## Table of formation energy and net spin moment per atom for crystals of space group R3 that contain arsenic

Here I have collected formation energy and net spin moment per atom for 10 crystals of space group R3 that contain arsenic. All values were calculated with PBE+U, using VASP 6.6.1.

| crystal | formation energy (eV/atom) | net moment per atom (μB) |
|---|---|---|
| Ni3AsO4F3 | -1.672 | 0.00 |
| KFeAs3O9 | -1.774 | 0.29 |
| Fe3AsO4F3 | -1.951 | 0.00 |
| Co3AsO4F3 | -1.776 | 0.00 |
| GaFe2AsO6 | -1.686 | 0.00 |
| Sr11Eu3Sn3As12 | -1.020 | 0.72 |
| CsMnAs3O9 | -1.863 | 0.00 |
| Sr11Gd3In3As12 | -1.033 | 0.24 |
| Gd14Sn3As12 | -1.003 | 3.56 |
| Eu14Ga3As9P3 | -1.035 | 3.35 |

Of all entries, Gd14Sn3As12 shows the highest formation energy (-1.003 eV/atom) and Fe3AsO4F3 the lowest (-1.951 eV/atom). Crystals with a larger net spin moment per atom tend to have a higher formation energy as well, though not in every case. The tendency does not hold for KFeAs3O9 and Ni3AsO4F3. Although KFeAs3O9 has the larger net spin moment per atom, 0.29 μB compared with 0.00 μB, its formation energy of -1.774 eV/atom is lower than the -1.672 eV/atom of Ni3AsO4F3. The 6 crystals that contain oxygen have a mean formation energy of -1.787 eV/atom, the others one of -1.023 eV/atom.